Calculations with TASK in GPAW 26.7.0 give the band gaps of 7 crystals that contain germanium, collected in the table below. Before these calculations, the crystal structures had been relaxed with r2SCAN. Of all the numbers in the table, only the mean atomic mass is fixed by the formula instead of calculated.

```
crystal     structure  band gap (eV)  mean atomic mass (u)
Si2Ge4SnPb        I-4          0.399                 84.07
Cu2HgGeS4       I-42m          0.704                 66.07
GeSnO4           Pnc2          2.904                 42.56
Zr2SiGeO8         I-4          5.356                 34.26
GeN2             Pa-3          3.360                 33.55
Si11Ge           Pmm2          1.009                 31.80
Si3GeO8          Cmmm          5.850                 23.74
```

As a rule, the mean atomic mass falls as the band gap rises in this table. Zr2SiGeO8 and Si11Ge go against this tendency. Zr2SiGeO8 has the larger band gap (5.356 eV against 1.009 eV), yet its mean atomic mass is higher than that of Si11Ge: 34.26 u compared with 31.80 u. On average, the band gap comes to 4.703 eV for the 3 crystals that contain oxygen, and to 1.368 eV for the rest. Si3GeO8 tops the list for band gap with 5.850 eV, while Si2Ge4SnPb comes last with 0.399 eV.

Some of these crystals exist only on paper, and calculations of this kind cannot show which of them can be made.